Each row of the table belongs to one of 7 crystals of space group P3m1 that contain nitrogen and shows its elastic constant C33, elastic constant C12 and shear modulus, as the unnamed code calculates them with PBEsol.

```
crystal      C33 (GPa)  C12 (GPa)  shear modulus (GPa)
Al5GaN6         362.68        135                116.6
Ti3VAl2N2       321.48         76                129.2
Ga2AsN          201.32         72                 43.7
Ta2Nb2CN        458.46        153                126.8
HfNbW2N4        566.46        232                136.6
Ga2In4As3N3     170.40         67                 26.8
RuWN2           616.41        169                 85.4
```

The shear modulus and the elastic constant C12 tend to rise together: a higher shear modulus usually comes with a higher elastic constant C12. Compare Ti3VAl2N2 with RuWN2: the shear modulus is 129.2 GPa for Ti3VAl2N2 and 85.4 GPa for RuWN2, while the elastic constant C12 is 76 GPa and 169 GPa. So the crystal with the higher shear modulus here has the lower elastic constant C12. Of all entries, HfNbW2N4 has the highest shear modulus, at 136.6 GPa, and Ga2In4As3N3 the lowest shear modulus, at 26.8 GPa. If we average over the 3 crystals that contain gallium, we obtain a shear modulus of 62.4 GPa. The remaining crystals give 119.5 GPa.